For 9 films with (11-20) faces, the band gap, surface energy, ionisation energy and electron affinity were computed with PBEsol, using GPAW 26.7.0. The results are given in the table.

```
crystal           crystal structure    film  band gap (eV)  surface energy (J/m²)  ionisation energy (eV)  electron affinity (eV)
VAlC2(11-20)                 P6_3mc   8.2 Å            0.4                   2.20                     4.5                   4.122
Y2ScAlO6(11-20)               P-6m2   7.0 Å            3.2                   1.15                     5.2                   1.931
InCuO2(11-20)                  R-3m   9.9 Å            0.3                   0.97                     4.6                   4.340
SrZnCdAs2(11-20)               P3m1   6.5 Å            0.4                   0.66                     3.9                   3.555
SrPbF4(11-20)                  R-3m   4.1 Å            5.1                   0.33                     6.6                   1.455
Na2HCl(11-20)                  R-3m   7.4 Å            3.3                   0.32                     4.8                   1.456
NaTlF2(11-20)                  R-3m   7.0 Å            3.1                   0.28                     5.4                   2.280
ZnHgTeSe(11-20)                 R3m   6.4 Å            1.2                   0.19                     5.3                   4.070
KBrF6(11-20)                    R-3  11.3 Å            3.7                   0.05                     8.5                   4.772
```

Crystals with a higher ionisation energy mostly have a lower surface energy, though this is a tendency and not a strict rule. Y2ScAlO6(11-20) and SrZnCdAs2(11-20) go against this trend. Y2ScAlO6(11-20) has the higher ionisation energy of the two (5.2 eV against 3.9 eV), yet its surface energy (1.15 J/m²) is higher than that of SrZnCdAs2(11-20) (0.66 J/m²).

SrPbF4(11-20) and ZnHgTeSe(11-20) do not follow the tendency either. Although the ionisation energy of SrPbF4(11-20) is higher (6.6 eV versus 5.3 eV), SrPbF4(11-20) has a surface energy that is higher than that of ZnHgTeSe(11-20), 0.33 J/m² versus 0.19 J/m². VAlC2(11-20) has the highest surface energy in the table (2.20 J/m²), and KBrF6(11-20) the lowest (0.05 J/m²).